### Calculated formation energy and density of states near the Fermi level of crystals that contain cadmium

This table collects calculated formation energy and density of states near the Fermi level for 11 crystals that contain cadmium, obtained with r2SCAN in the unnamed plane-wave code.

| crystal | formation energy (eV/atom) | DOS within 0.2 eV of the Fermi level (states/eV per atom) |
|---|---|---|
| CdPt3 (Cu3Au type) | -0.2379 | 0.9 |
| Ba4TlCdSn2 (R-3m) | -0.6056 | 0.7 |
| GaCd4Ni5 (P4/m) | -0.0373 | 0.5 |
| ZnCdCu2O4 (P4/mmm) | -0.8576 | 0.5 |
| Na4Cd2CS2 (P4/mmm) | -0.1697 | 0.4 |
| LiCd3 (Cu3Au type) | -0.1528 | 0.3 |
| CdGeAsP (R3m) | 0.0380 | 0.3 |
| Cd2Pt (antifluorite) | -0.2952 | 0.3 |
| Cd4Bi2O (I4/mmm) | -0.1991 | 0.3 |
| ZnCdPt2 (P4/mmm) | -0.5232 | 0.2 |
| ZnCd3Se4 (R-3m) | -0.6150 | 0.2 |

The density of states near the Fermi level and the formation energy appear unrelated across these crystals. Averaged over the 3 crystals that contain zinc, the formation energy is -0.6653 eV/atom. The remaining crystals average -0.2074 eV/atom.